Crystals that contain silver: densities

The table below gives calculated densities for 14 crystals that contain silver, obtained with r2SCAN as implemented in VASP. The mean atomic mass is not a calculated result. It follows directly from the chemical formula.

```
crystal,structure,mean atomic mass (u),density (g/cm³)
LiScAg2Cl6,Fm-3m,48.03,3.5
AlCu2Ag,R3m,65.49,8.0
NiCu2Ag,P4mm,73.41,9.6
YAgSi,P-62m,74.95,6.2
Ga2CuAgSe4,I-4,78.34,5.6
In4AgAu3O8,Imm2,80.38,9.0
NaSc2AgTe3Se,P4/mmm,85.32,5.6
LiIn2Ag,P4/mmm,86.11,7.2
In4Ni3Ag,P4/mmm,92.90,9.5
TaAlCuAg,F-43m,94.84,10.2
ZnAg3,P6_3/mmc,97.25,9.8
ZnAg6Sn,Pmm2,103.91,9.8
Y4CdAgHg2,R-3m,122.14,8.1
InAgAuPd,F-43m,131.52,12.5
```

Of the crystals listed, LiScAg2Cl6 has the lowest density (3.5 g/cm³) and InAgAuPd the highest (12.5 g/cm³). On the whole, mean atomic mass and density rise together: where the mean atomic mass is higher, the density tends to be higher as well. The trend does not hold for LiIn2Ag and NiCu2Ag. Although LiIn2Ag has the higher mean atomic mass of the two (86.11 u versus 73.41 u), its density of 7.2 g/cm³ is lower than that of NiCu2Ag (9.6 g/cm³). LiIn2Ag is less dense than NiCu2Ag although its atoms are heavier, because they take up more room: 19.9 Å³ per atom against 12.6 Å³. The same holds for NaSc2AgTe3Se compared with AlCu2Ag: although the mean atomic mass of NaSc2AgTe3Se (85.32 u) is higher than that of AlCu2Ag (65.49 u), the density of NaSc2AgTe3Se is lower, at 5.6 g/cm³ against 8.0 g/cm³. With 25.4 Å³ per atom against 13.7 Å³, NaSc2AgTe3Se is the less dense crystal, even though its atoms are heavier than those of AlCu2Ag.